For 13 crystals that contain molybdenum, the table gives the Debye temperature, shear modulus and mean nearest-neighbour distance. These are calculated values, obtained with MACE-MPA-0 in MACE. The column with the mean atomic mass needs no calculation, since it follows from the formula.

```
crystal,mean atomic mass (u),elastic Debye temperature (K),shear modulus (GPa),mean nearest-neighbour distance (Å)
Fe3Mo3Sn2 (R-3m),87,233.3,27.80,2.62
NiMo2 (I4/mcm),84,265.2,35.43,2.48
NiMoSi (half-Heusler),61,364.4,48.59,2.42
Co2WMo (Cmmm),99,403.8,102.49,2.63
NiPtMo (Imm2),117,410.9,122.27,2.67
CoCuMo6 (Pm-3),87,415.6,90.84,2.51
ReMoB2 (P2/c),76,536.9,150.24,2.06
ReMoB2 (I-4m2),76,558.0,162.64,2.09
MoSiGe (C2/m),66,597.7,147.97,2.61
W4MoC5 (Cm),89,613.2,232.55,2.19
TiMoN2 (R-3m),43,617.8,114.04,2.13
TiMoN2 (Pmm2),43,702.7,147.70,2.15
CrMo2N3 (P-3m1),48,752.7,191.40,2.12
```

In this table, CrMo2N3 has the highest Debye temperature, at 752.7 K, and Fe3Mo3Sn2 the lowest, at 233.3 K. There is a tendency for the shear modulus and the Debye temperature to rise together, so a higher shear modulus usually comes with a higher Debye temperature. One exception is ReMoB2 (P2/c), with a shear modulus of 150.24 GPa and a Debye temperature of 536.9 K, compared with TiMoN2 (R-3m), with a shear modulus of 114.04 GPa and a Debye temperature of 617.8 K. Its shear modulus is higher, but its Debye temperature is lower. ReMoB2 (I-4m2) and TiMoN2 (Pmm2) also go against the tendency. The shear modulus of ReMoB2 (I-4m2) is higher (162.64 GPa against 147.70 GPa), but its Debye temperature (558.0 K) is lower than that of TiMoN2 (Pmm2) (702.7 K). The mean Debye temperature is 691.1 K for the 3 crystals that contain nitrogen and 439.9 K for all others.